## Maximum lasting d-shell moment and maximum instantaneous d-shell moment for a set of crystals of the CsCl type that contain cobalt

Calculations with PBEsol+DMFT, performed in w2dynamics, provide the maximum lasting d-shell moment and maximum instantaneous d-shell moment of the 6 crystals of the CsCl type that contain cobalt gathered in the following table. The geometries were taken from an earlier relaxation with PBEsol. The DMFT results are for the paramagnetic state at 600 K. Unlike the other columns, the mean atomic mass is fixed by the formula and needs no calculation.

| crystal | max. lasting moment of a d shell (μB) | mean atomic mass (u) | max. instantaneous moment of a d shell (μB) |
|---|---|---|---|
| GaCo | 0.2 | 64.33 | 1.4 |
| TiCo | 0.4 | 53.40 | 1.6 |
| CoW | 0.7 | 121.39 | 1.6 |
| CoCu | 1.1 | 61.24 | 1.7 |
| FeCo | 2.3 | 57.39 | 2.6 |
| MnCo | 3.1 | 56.94 | 3.4 |

In most cases, a crystal with a larger maximum lasting d-shell moment than another also has a larger maximum instantaneous d-shell moment. Among these crystals, MnCo has the largest maximum lasting d-shell moment, at 3.1 μB, while GaCo has the smallest, at 0.2 μB.